Crystals that contain gold: shear modulus, density and elastic constant C11

The table below lists the shear modulus, density and elastic constant C11 of 12 crystals that contain gold, as calculated with CHGNet 0.3.0 in the chgnet package. The mean atomic mass is not a result of the calculations but follows directly from the chemical formula.

| crystal | structure | shear modulus (GPa) | density (g/cm³) | C11 (GPa) | mean atomic mass (u) |
|---|---|---|---|---|---|
| AuPt | P4/mmm | 27 | 19.23 | 264.2 | 196.0 |
| TaAu | P4/mmm | 22 | 17.73 | 212.8 | 189.0 |
| Au3Pd | P-6m2 | 7 | 16.61 | 132.1 | 174.3 |
| Au3Pd | Cu3Au type | 14 | 16.66 | 155.0 | 174.3 |
| ZnAu | CsCl type | 3 | 13.37 | 102.5 | 131.2 |
| CuAu | P4/mmm | 16 | 14.45 | 164.4 | 130.3 |
| Ag3Au | Cu3Au type | 17 | 12.01 | 100.3 | 130.1 |
| MnAu | CsCl type | 15 | 12.50 | 107.6 | 126.0 |
| Ga2Au | antifluorite | 4 | 9.33 | 74.6 | 112.1 |
| Al2Au | antifluorite | 5 | 7.51 | 113.2 | 83.6 |
| Cs2AuPtF6 | Fm-3m | 2 | 6.50 | 41.7 | 77.2 |
| Be5Au | F-43m | 34 | 6.95 | 163.9 | 40.3 |

A higher elastic constant C11 is usually accompanied by a higher shear modulus in this table. An exception is Au3Pd (P-6m2) compared with Ag3Au. Its elastic constant C11 is higher: 132.1 GPa versus 100.3 GPa. Its shear modulus is lower: 7 GPa versus 17 GPa. Similarly, whereas TaAu has a higher elastic constant C11 than Be5Au (212.8 GPa and 163.9 GPa respectively), the shear modulus of TaAu is lower than that of Be5Au, with values of 22 GPa and 34 GPa.